For 8 crystals that contain oxygen, the band gap and mean nearest-neighbour distance were obtained from PBE+D4+U calculations carried out with VASP 6.6.1, and the results are collected in the following table. The mean atomic mass is not a result of the calculations but follows directly from the chemical formula.

```json
[
  {"crystal": "MgAlInO4 (R3m)", "band gap (eV)": 2.6, "mean atomic mass (u)": 32.9, "mean nearest-neighbour distance (Å)": 1.95},
  {"crystal": "ZnAlInO4 (R3m)", "band gap (eV)": 2.2, "mean atomic mass (u)": 38.7, "mean nearest-neighbour distance (Å)": 1.94},
  {"crystal": "ZnO (zinc blende)", "band gap (eV)": 1.4, "mean atomic mass (u)": 40.7, "mean nearest-neighbour distance (Å)": 1.95},
  {"crystal": "AlInCdO4 (R3m)", "band gap (eV)": 1.0, "mean atomic mass (u)": 45.5, "mean nearest-neighbour distance (Å)": 2.00},
  {"crystal": "HgBiO2 (P4mm)", "band gap (eV)": 0.0, "mean atomic mass (u)": 110.4, "mean nearest-neighbour distance (Å)": 2.29},
  {"crystal": "CuBiO2 (P4mm)", "band gap (eV)": 0.0, "mean atomic mass (u)": 76.1, "mean nearest-neighbour distance (Å)": 2.12},
  {"crystal": "InBiO2 (P4mm)", "band gap (eV)": 0.0, "mean atomic mass (u)": 88.9, "mean nearest-neighbour distance (Å)": 2.27},
  {"crystal": "AuBiO2 (P4mm)", "band gap (eV)": 0.0, "mean atomic mass (u)": 109.5, "mean nearest-neighbour distance (Å)": 2.31}
]
```

Of all the entries, AuBiO2 shows the largest mean nearest-neighbour distance (2.31 Å) and ZnAlInO4 the smallest (1.94 Å). As a rule, those crystals whose mean nearest-neighbour distance is larger also have a mean atomic mass that is higher. An exception is MgAlInO4 compared with ZnAlInO4. Its mean nearest-neighbour distance is larger: 1.95 Å versus 1.94 Å. Its mean atomic mass is lower: 32.9 u versus 38.7 u. The band gaps from PBE+D4+U generally fall short of those found by measurement.